The density of states near the Fermi level and work function shown in the table for 14 films with (001) faces are not measured but computed, using revPBE as implemented in SIESTA 5.4.2. It should be kept in mind that the geometries come from a prior relaxation with PBE.

| crystal | crystal structure | film | DOS within 0.2 eV of the Fermi level (states/eV per atom) | work function (eV) |
|---|---|---|---|---|
| LuBi(001) | rock salt | 15.5 Å | 0.14 | 3.660 |
| HfN(001) | rock salt | 13.6 Å | 0.26 | 1.833 |
| NiSi(001) | Pnma | 11.2 Å | 0.41 | 4.231 |
| VO2(001) | C2/m | 18.5 Å | 0.42 | 4.491 |
| CoNiSi2(001) | P2_1 | 13.4 Å | 0.50 | 4.502 |
| TaVWSi6(001) | – | 13 Å, V at the surface | 0.55 | 4.101 |
| Ta2WSi6(001) | – | 13 Å, Ta at the surface | 0.57 | 3.867 |
| Mn2AlSb(001) | P2_1 | 9.9 Å | 0.65 | 3.816 |
| TiVSi4(001) | P2/c | 4.1 Å | 0.70 | 3.578 |
| Mo2C(001) | Pbcn | 10.4 Å | 0.74 | 3.147 |
| HfNi4As2(001) | – | 8 Å, Ni at the surface | 0.86 | 4.272 |
| ZrNi(001) | Cmcm | 8.1 Å | 0.94 | 3.146 |
| Fe4Ni(001) | I4/mmm | 14.2 Å | 0.96 | 3.223 |
| Co(001) | fcc | 7.0 Å | 1.21 | 3.990 |

The work function ranges from 1.833 eV for HfN(001) up to 4.502 eV for CoNiSi2(001), so these two crystals mark the smallest and the largest work function in the table. No clear trend emerges when the density of states near the Fermi level is set against the work function for the crystals listed here. NiSi(001) and HfNi4As2(001) have nearly the same work function, 4.231 eV and 4.272 eV, yet their density of states near the Fermi level differs clearly, at 0.41 states/eV per atom and 0.86 states/eV per atom respectively.